# Maximum zone-centre phonon frequency without LO shift, minimum direct gap and effective electron mass for a set of crystals that contain aluminium

Here 15 crystals that contain aluminium are compared by their maximum zone-centre phonon frequency without LO shift, minimum direct gap and effective electron mass, each value calculated with r2SCAN as implemented in the unnamed code.

```
crystal                   max. phonon at Γ, no LO shift (cm⁻¹)  minimum direct gap (eV)  electron mass (mₑ)
LuAl2GaO6 (R3)                                          721.14                     5.20                0.38
Sc2AlInO6 (R3)                                          661.65                     4.59                0.51
LaAlO3 (R-3c)                                           767.22                     4.44                0.73
YAlO3 (cubic perovskite)                                790.49                     4.02                0.47
LiAl2AgTe4 (I-4)                                        326.60                     2.37                0.21
ScAlN2 (P-6m2)                                          674.47                     2.31                0.58
Sc3AlIn2N6 (P31m)                                       658.39                     2.30                0.25
AlGa2Ag3O6 (C2/m)                                       683.93                     1.53                0.40
Al4Sb3As (P-43m)                                        357.33                     1.31                0.18
AlGaIn2N4 (Cm)                                          698.56                     1.11                0.14
Al2GaIn2N5 (R3m)                                        809.08                     1.09                0.16
LiAlCo4Se8 (F-43m)                                      371.30                     0.96                0.34
YScAl2N4 (P4/mmm)                                       780.80                     0.84                0.35
Al4Sb3As (R3m)                                          358.89                     0.84                0.14
Al2SbP (P3m1)                                           415.51                     0.75                0.18
```

Minimum direct gap and effective electron mass tend to move together here, a larger minimum direct gap mostly coming with a larger effective electron mass. Al4Sb3As (P-43m) runs against this trend. Its minimum direct gap is larger than that of YScAl2N4 (1.31 eV against 0.84 eV), yet its effective electron mass is smaller (0.18 mₑ against 0.35 mₑ). We find a further exception in LuAl2GaO6 and ScAlN2. Although LuAl2GaO6 has the larger minimum direct gap of the two, 5.20 eV compared with 2.31 eV, its effective electron mass (0.38 mₑ) is smaller than that of ScAlN2 (0.58 mₑ). Of all entries, LuAl2GaO6 shows the largest minimum direct gap (5.20 eV), while Al2SbP shows the smallest (0.75 eV).